Films with (010) faces: surface energy, density of states near the Fermi level and work function

This section looks at 9 films with (010) faces. For each of them, the surface energy, density of states near the Fermi level and work function were calculated with PBEsol, using VASP.

| crystal | crystal structure | film | surface energy (J/m²) | DOS within 0.2 eV of the Fermi level (states/eV per atom) | work function (eV) |
|---|---|---|---|---|---|
| WMo2(010) | Cmmm | 20.0 Å | 3.3 | 0.67 | 4.761 |
| VCo2WSi2(010) | Pmc2_1 | 6.8 Å | 3.2 | 1.15 | 4.554 |
| NbW(010) | Cmme | 6.8 Å | 3.1 | 1.00 | 4.780 |
| ZrHfIn2(010) | P2_1/m | 8.2 Å | 1.5 | 0.95 | 4.121 |
| HfTa2V2C5(010) | Immm | 6.6 Å | 1.6 | 0.33 | 3.623 |
| NiPtRu2(010) | Cm | 5.3 Å | 2.9 | 1.54 | 4.891 |
| ZrHfTa2NbC5(010) | Imm2 | 6.8 Å | 1.7 | 0.22 | 3.544 |
| Mn2CoNiP2(010) | P2_1/m | 5.1 Å | 2.3 | 0.72 | 4.661 |
| Al3Ni2Pt(010) | Cmmm | 6.2 Å | 1.8 | 0.43 | 4.751 |

Looking at the work function, the two ends of the range are NiPtRu2(010) with 4.891 eV and ZrHfTa2NbC5(010) with 3.544 eV. As a rough trend, the work function is larger for crystals whose surface energy is higher.

WMo2(010) and NiPtRu2(010) go against this tendency. WMo2(010) has the higher surface energy of the two (3.3 J/m² against 2.9 J/m²), but its work function (4.761 eV) is smaller than that of NiPtRu2(010) (4.891 eV). For the crystals that contain hafnium, 3 in total, the mean work function is 3.763 eV. For the rest it is 4.733 eV.